Listed here are 6 films with (100) faces that contain oxygen together with their ionisation energy, band gap and electron affinity. The calculations used PW91 as implemented in SIESTA 5.4.2. The calculations start from structures already relaxed with PBE.

<table>
<tr><th>crystal</th><th>crystal structure</th><th>film</th><th>ionisation energy (eV)</th><th>band gap (eV)</th><th>electron affinity (eV)</th></tr>
<tr><td>HfGeO4(100)</td><td>Cmmm</td><td>6.6 Å</td><td>7.97</td><td>1.5</td><td>6.51</td></tr>
<tr><td>Ga2O3(100)</td><td>C2/m</td><td>6.1 Å</td><td>7.09</td><td>2.0</td><td>5.14</td></tr>
<tr><td>HfO2(100)</td><td>Pca2_1</td><td>10.5 Å</td><td>6.88</td><td>4.1</td><td>2.82</td></tr>
<tr><td>Mg5ZnO6(100)</td><td>C2/m</td><td>9.0 Å</td><td>4.21</td><td>1.7</td><td>2.52</td></tr>
<tr><td>LaAlO3(100)</td><td>I4/mcm</td><td>5.4 Å</td><td>5.64</td><td>3.7</td><td>1.92</td></tr>
<tr><td>CsClO3(100)</td><td>Pmn2_1</td><td>13.1 Å</td><td>5.97</td><td>5.2</td><td>0.73</td></tr>
</table>

Crystals with a larger electron affinity mostly have a smaller band gap. Ga2O3(100) and Mg5ZnO6(100) go against this: Ga2O3(100) has the larger electron affinity of the two (5.14 eV against 2.52 eV), yet its band gap is larger, 2.0 eV against 1.7 eV. CsClO3(100) and HfGeO4(100) mark the two ends of the range in band gap, with 5.2 eV and 1.5 eV.